# Computed formation energy, density and density of states near the Fermi level of crystals of space group P-4m2

Below are formation energy, density and density of states near the Fermi level of 10 crystals of space group P-4m2. They come from PBEsol calculations run in GPAW 26.7.0. Unlike the other columns, the mean atomic mass follows from the formula and was not calculated.

| crystal | formation energy (eV/atom) | mean atomic mass (u) | density (g/cm³) | DOS within 0.2 eV of the Fermi level (states/eV per atom) |
|---|---|---|---|---|
| NbCo3Cu3Ru | 0.17 | 70.18 | 9.7 | 0.96 |
| Al3Ga3Cd2 | 0.09 | 64.37 | 5.8 | 0.37 |
| MnCo3Ni3Pt | 0.01 | 75.36 | 11.1 | 1.49 |
| FeCo3Ni3Pt | −0.04 | 75.48 | 11.2 | 1.11 |
| AlFeCo3Pd3 | −0.15 | 72.36 | 9.5 | 0.91 |
| Nb2Co3Ru3 | −0.16 | 83.23 | 10.6 | 1.09 |
| AlFeCu3Pd3 | −0.24 | 74.09 | 9.5 | 0.60 |
| HfSiSe4 | −0.51 | 87.08 | 6.5 | 0.17 |
| NiPd2PtSi2 | −0.58 | 87.13 | 10.0 | 0.51 |
| Y2AgAuSb4 | −0.70 | 121.21 | 8.7 | 0.29 |

For the density, Al3Ga3Cd2 marks the low end of the table and FeCo3Ni3Pt the high end. As a tendency, a higher density goes with a higher density of states near the Fermi level. The tendency does not hold for NiPd2PtSi2 and AlFeCo3Pd3. NiPd2PtSi2 has a higher density (10.0 g/cm³ vs. 9.5 g/cm³). Its density of states near the Fermi level is nonetheless lower (0.51 states/eV per atom vs. 0.91 states/eV per atom). For the 5 crystals that contain cobalt, the mean density is 10.4 g/cm³. For the rest it is 8.1 g/cm³.